# Computed shear modulus, elastic constant C44, Debye temperature and elastic constant C13 for crystals of two elements

The table lists the calculated shear modulus, elastic constant C44, Debye temperature and elastic constant C13 of 9 crystals of two elements, obtained at the vdW-DF-cx level with SIESTA 5.4.2.

| crystal | structure | shear modulus (GPa) | C44 (GPa) | elastic Debye temperature (K) | C13 (GPa) |
|---|---|---|---|---|---|
| CdS | P6_3mc | 15.60 | 14.1 | 207.3 | 51.3 |
| MgSe | wurtzite | 14.20 | 13.9 | 236.3 | 33.4 |
| GeS2 | I-42d | 17.60 | 32.2 | 267.2 | 28.7 |
| GeTe | R3m | 37.85 | 55.2 | 273.4 | 39.1 |
| CuIr | WC type | 91.21 | 53.5 | 336.6 | 143.2 |
| MgS | P6_3mc | 17.79 | 16.8 | 349.1 | 38.6 |
| CaAl2 | P6/mmm | 42.57 | 48.0 | 496.6 | 30.0 |
| Si3Ge | P-4m2 | 56.80 | 69.1 | 512.1 | 54.0 |
| ZrO2 | P4_2/nmc | 83.85 | 42.8 | 553.1 | 77.5 |

Among these crystals, Si3Ge had the highest elastic constant C44, at 69.1 GPa, and MgSe the lowest, at 13.9 GPa. The shear modulus and the elastic constant C44 tended to go up together in this table. Not every pair followed this tendency. ZrO2 had the higher shear modulus (83.85 GPa against 37.85 GPa for GeTe), yet its elastic constant C44 was lower: 42.8 GPa against 55.2 GPa. The mean elastic constant C44 was 21.0 GPa for the 3 crystals that contain sulfur and 47.1 GPa for the remainder.